This table gives the Debye temperature, elastic constant C44, formation energy and elastic constant C12 for 19 crystals that contain sulfur. The values come from calculations with PET-OMAD-S, done in UPET 0.3.1. Whether each crystal can be made is not settled by such calculations. Some of them exist only on paper.

| crystal | structure | elastic Debye temperature (K) | C44 (GPa) | formation energy (eV/atom) | C12 (GPa) |
|---|---|---|---|---|---|
| Rb2S | antifluorite | 156.27 | 6.25 | -1.0377 | 13.1 |
| Mg4TeSe2S | P3m1 | 211.20 | 8.61 | -1.1449 | 40.3 |
| Hg5Te2Se2S | R3m | 134.32 | 10.75 | -0.1485 | 35.6 |
| Sn4S5 | I4/m | 236.99 | 12.94 | -0.4385 | 27.6 |
| MgCd3SeS3 | R3m | 216.82 | 13.85 | -0.7991 | 45.9 |
| NaInS2 | I-42d | 173.84 | 14.39 | -0.8633 | 28.0 |
| Zn2TeS | P3m1 | 262.02 | 19.78 | -0.5433 | 43.6 |
| In2S3 | R-3c | 265.75 | 19.92 | -0.5758 | 69.7 |
| Zn6CdHgS8 | P3m1 | 288.67 | 22.76 | -0.7012 | 53.2 |
| Zn2HgS3 | P3m1 | 259.86 | 23.58 | -0.5860 | 47.1 |
| PtS | P4_2/mmc | 215.44 | 26.47 | -0.4661 | 67.0 |
| Ge3SnSe2S6 | R-3m | 314.11 | 27.06 | -0.2863 | 26.8 |
| InMo3S3 | P6_3/m | 259.54 | 29.38 | -0.5619 | 7.5 |
| MgHgS2 | P4/mmm | 288.05 | 30.60 | -0.7453 | 52.9 |
| AlGaHgS4 | I-4 | 266.40 | 31.68 | -0.7155 | 27.3 |
| BeHgS2 | P-4m2 | 286.57 | 40.43 | -0.5794 | 37.1 |
| MgPb3S4 | R-3m | 227.64 | 42.73 | -0.7501 | 36.0 |
| MgAl4CdS8 | F-43m | 386.09 | 48.96 | -1.1224 | 72.5 |
| Be5SeS4 | I-4m2 | 616.14 | 74.90 | -1.0456 | 26.7 |

Most crystals with a higher elastic constant C44 also have a higher Debye temperature. The rule is not strict. MgPb3S4 does not fit the pattern when set beside Zn6CdHgS8. Its elastic constant C44 is higher (42.73 GPa against 22.76 GPa). Its Debye temperature is lower (227.64 K against 288.67 K). The Debye temperature is highest for Be5SeS4, with 616.14 K. It is lowest for Hg5Te2Se2S, with 134.32 K.